In the following table, 7 point defects in crystals that contain potassium are compared by their maximum atomic spin moment and maximum gap near the Fermi level. These values come from calculations with PBEsol in SIESTA 5.4.2. A separate method, PBE, was used to relax the crystal structures before these calculations were made.

```
crystal    crystal structure                                     defect  max. spin moment of an atom (μB)  max. gap near the Fermi level (eV)
KBe2BO3F2                R32                K vacancy, cell of 35 atoms                              0.11                               6.469
K6Si2O7               P2_1/c  K vacancy (site 1 of 3), cell of 29 atoms                              0.12                               3.546
KInBr2                 P-3m1          Br interstitial, cell of 37 atoms                              0.12                               2.324
KCl                rock salt               Cl vacancy, cell of 31 atoms                              0.13                               4.140
K2GeAs2                 Ibam                 Sn-doped, cell of 30 atoms                              0.53                               0.362
K2PdC2                 P-3m1                C vacancy, cell of 29 atoms                              1.30                               0.697
KCrP2S7                   C2           S interstitial, cell of 34 atoms                              2.77                               1.022
```

Among these crystals, the maximum gap near the Fermi level is largest for the K vacancy in KBe2BO3F2 (6.469 eV) and smallest for Sn-doped K2GeAs2 (0.362 eV). When the crystals are compared, those with a larger maximum gap near the Fermi level usually show a smaller maximum atomic spin moment, though there may be exceptions. The S interstitial in KCrP2S7 departs from this tendency: its maximum gap near the Fermi level is larger than that of Sn-doped K2GeAs2 (1.022 eV against 0.362 eV), yet its maximum atomic spin moment is larger (2.77 μB against 0.53 μB).